# Density, volume per atom and formation energy of crystals of two elements

Calculated density, volume per atom and formation energy for 11 crystals of two elements (PBEsol, VASP). The mean atomic mass needs no calculation beyond the formula.

| crystal | density (g/cm³) | volume per atom (Å³) | formation energy (eV/atom) | mean atomic mass (u) |
|---|---|---|---|---|
| Rh7W (Fm-3m) | 13.69 | 13.709 | -0.1203 | 113.03 |
| TaC (P-62m) | 13.43 | 11.925 | -0.1398 | 96.48 |
| Al2Ga (P-3m1) | 4.12 | 16.618 | 0.0067 | 41.23 |
| ZrSi (zinc blende) | 3.64 | 27.197 | 0.4823 | 59.65 |
| CaSb2 (P2_1/m) | 5.79 | 27.133 | -0.6564 | 94.53 |
| BiSb (R3m) | 8.51 | 32.274 | -0.0137 | 165.37 |
| Si3Bi5 (Pm-3m) | 8.65 | 27.105 | 0.3852 | 141.14 |
| Na2Te3 (Cmce) | 4.69 | 30.368 | -0.5248 | 85.76 |
| Pt5Te4 (P2_1/c) | 12.86 | 21.315 | -0.2886 | 165.09 |
| Cr3Ge (Pm-3n) | 8.18 | 11.600 | -0.1736 | 57.15 |
| TeSe7 (Pm-3m) | 6.18 | 22.869 | 0.0959 | 85.05 |

The density broadly follows the mean atomic mass: a higher mean atomic mass usually comes with a higher density. The trend fails for BiSb and Rh7W. Although the mean atomic mass of BiSb is higher (165.37 u, against 113.03 u), its density is lower, at 8.51 g/cm³ against 13.69 g/cm³.

Although its atoms are heavier, BiSb is less dense than Rh7W because its volume per atom is larger, 32.274 Å³ compared with 13.709 Å³. The highest density in the table is that of Rh7W (13.69 g/cm³), the lowest that of ZrSi (3.64 g/cm³).